# Computed transverse speed of sound, bulk modulus, shear modulus and formation energy of crystals that contain oxygen

This table lists the transverse speed of sound, bulk modulus, shear modulus and formation energy of 8 crystals that contain oxygen, as calculated with r2SCAN in the unnamed code.

| crystal | transverse speed of sound (km/s) | bulk modulus (GPa) | shear modulus (GPa) | formation energy (eV/atom) |
|---|---|---|---|---|
| CdO (wurtzite) | 1.5 | 100 | 15 | −1.177 |
| WPbO4 (I4_1/amd) | 1.5 | 71 | 16 | −2.035 |
| Ge2CO6 (C2) | 3.2 | 81 | 44 | −1.488 |
| ScAlBi2O6 (P-6m2) | 2.6 | 160 | 49 | −2.250 |
| Y2O3 (Pnma) | 3.6 | 156 | 75 | −3.786 |
| YScGa2O6 (R3) | 3.8 | 187 | 78 | −2.880 |
| Y2AlGaO6 (R3) | 3.9 | 151 | 88 | −3.281 |
| ScAlO3 (R3c) | 5.2 | 195 | 110 | −3.538 |

Of all entries, CdO has the highest formation energy, at −1.177 eV/atom, and Y2O3 the lowest, at −3.786 eV/atom. As a rule, a higher formation energy goes with a lower shear modulus in this table, though not in every case. Not every pair follows this. For Y2AlGaO6, the formation energy is higher than for Y2O3 (−3.281 eV/atom against −3.786 eV/atom), but the shear modulus is higher (88 GPa against 75 GPa). A mean formation energy of −3.316 eV/atom is found for the 3 crystals that contain yttrium, against −2.098 eV/atom for the others.